## Volume per atom, Young's modulus, elastic constant C11 and elastic constant C44 of crystals of space group Pm-3m

This screening covered 8 crystals of space group Pm-3m. Their volume per atom, Young's modulus, elastic constant C11 and elastic constant C44 were computed with vdW-DF-cx in SIESTA 5.4.2 and are collected in the table.

| crystal | volume per atom (Å³) | Young's modulus (GPa) | C11 (GPa) | C44 (GPa) |
|---|---|---|---|---|
| Ba3PbO | 32.190 | 68 | 76.5 | 28.92 |
| Sn | 28.891 | 43 | 126.3 | 4.52 |
| Sr3PbO | 26.995 | 93 | 95.9 | 41.75 |
| Ca3PbO | 22.334 | 116 | 115.8 | 54.77 |
| MgSc3C | 19.259 | 125 | 132.0 | 64.48 |
| Sc3CdC | 18.438 | 133 | 145.2 | 68.97 |
| S | 17.062 | 50 | 144.3 | 9.90 |
| Si | 16.411 | 80 | 207.9 | 12.06 |

The largest volume per atom in the table, 32.190 Å³, is found for Ba3PbO. At the other end, Si has the smallest volume per atom, 16.411 Å³. Crystals with a larger volume per atom tend to have a lower elastic constant C11, though not without exceptions. Compare Sn and Sr3PbO. The volume per atom of Sn (28.891 Å³) is larger than that of Sr3PbO (26.995 Å³), but the elastic constant C11 of Sn (126.3 GPa) is higher than that of Sr3PbO (95.9 GPa).